**Calculated longitudinal speed of sound and shear modulus for crystals that contain aluminium**

Let us work through a set of 8 crystals that contain aluminium. Their longitudinal speed of sound and shear modulus were calculated with VASP at the PBE level and are listed below. Unlike the other columns, the mean atomic mass was not calculated with the method above but worked out from the formula.

```json
[
  {"crystal": "ScAl2InN4", "structure": "R-3m", "mean atomic mass (u)": 33.7, "longitudinal speed of sound (km/s)": 8.48, "shear modulus (GPa)": 135},
  {"crystal": "Sc2AlGaN4", "structure": "P2/m", "mean atomic mass (u)": 30.3, "longitudinal speed of sound (km/s)": 8.71, "shear modulus (GPa)": 120},
  {"crystal": "AlWCN", "structure": "P3m1", "mean atomic mass (u)": 59.2, "longitudinal speed of sound (km/s)": 6.17, "shear modulus (GPa)": 76},
  {"crystal": "AlGaIn2N4", "structure": "Pm", "mean atomic mass (u)": 47.8, "longitudinal speed of sound (km/s)": 6.42, "shear modulus (GPa)": 72},
  {"crystal": "Li2AlGaGe2", "structure": "R3m", "mean atomic mass (u)": 42.6, "longitudinal speed of sound (km/s)": 5.40, "shear modulus (GPa)": 46},
  {"crystal": "Al3AsP2", "structure": "I-4m2", "mean atomic mass (u)": 36.3, "longitudinal speed of sound (km/s)": 7.02, "shear modulus (GPa)": 45},
  {"crystal": "Al2InAsP2", "structure": "Cm", "mean atomic mass (u)": 50.9, "longitudinal speed of sound (km/s)": 5.81, "shear modulus (GPa)": 39},
  {"crystal": "AlCoAg", "structure": "P3m1", "mean atomic mass (u)": 64.6, "longitudinal speed of sound (km/s)": 4.73, "shear modulus (GPa)": 38}
]
```

Now compare longitudinal speed of sound with shear modulus. On the whole, the crystals with a higher longitudinal speed of sound are also the ones whose shear modulus is higher. An exception appears with Al3AsP2 and AlWCN. Although Al3AsP2 has the higher longitudinal speed of sound (7.02 km/s against 6.17 km/s), its shear modulus of 45 GPa is lower than the 76 GPa of AlWCN.